This table holds calculated values of the distance to the site's neighbours and density of states near the Fermi level for 7 molybdenum-doped crystals, obtained with PBE in Quantum ESPRESSO.

```json
[
  {"crystal": "TaNb3N4", "crystal structure": "P-6m2", "defect": "Mo-doped, cell of 32 atoms", "mean distance to neighbours (Å)": 2.22, "DOS within 0.4 eV of the Fermi level (states/eV per atom)": 0.102},
  {"crystal": "NbWCN", "crystal structure": "P3m1", "defect": "Mo-doped, cell of 36 atoms", "mean distance to neighbours (Å)": 2.18, "DOS within 0.4 eV of the Fermi level (states/eV per atom)": 0.275},
  {"crystal": "Zr2HfCrN4", "crystal structure": "R3m", "defect": "Mo-doped, cell of 32 atoms", "mean distance to neighbours (Å)": 2.22, "DOS within 0.4 eV of the Fermi level (states/eV per atom)": 0.322},
  {"crystal": "Al4W", "crystal structure": "I4/m", "defect": "Mo-doped, cell of 25 atoms", "mean distance to neighbours (Å)": 2.79, "DOS within 0.4 eV of the Fermi level (states/eV per atom)": 0.461},
  {"crystal": "AlFe3", "crystal structure": "Fm-3m", "defect": "Mo-doped, cell of 32 atoms", "mean distance to neighbours (Å)": 2.51, "DOS within 0.4 eV of the Fermi level (states/eV per atom)": 0.953},
  {"crystal": "Tc", "crystal structure": "fcc", "defect": "Mo-doped, cell of 27 atoms", "mean distance to neighbours (Å)": 2.76, "DOS within 0.4 eV of the Fermi level (states/eV per atom)": 1.072},
  {"crystal": "Ti", "crystal structure": "hcp", "defect": "Mo-doped, cell of 36 atoms", "mean distance to neighbours (Å)": 2.89, "DOS within 0.4 eV of the Fermi level (states/eV per atom)": 1.303}
]
```

The density of states near the Fermi level is highest for Mo-doped Ti, at 1.303 states/eV per atom, and lowest for Mo-doped TaNb3N4, at 0.102 states/eV per atom. On the whole, the density of states near the Fermi level rises with the distance to the site's neighbours, with some exceptions. The tendency does not hold for Mo-doped TaNb3N4 and Mo-doped NbWCN. With 2.22 Å against 2.18 Å, Mo-doped TaNb3N4 has the larger distance to the site's neighbours, yet its density of states near the Fermi level is lower: 0.102 states/eV per atom against 0.275 states/eV per atom. Splitting the table, we find a mean density of states near the Fermi level of 0.233 states/eV per atom for the 3 crystals that contain nitrogen and of 0.947 states/eV per atom for the rest.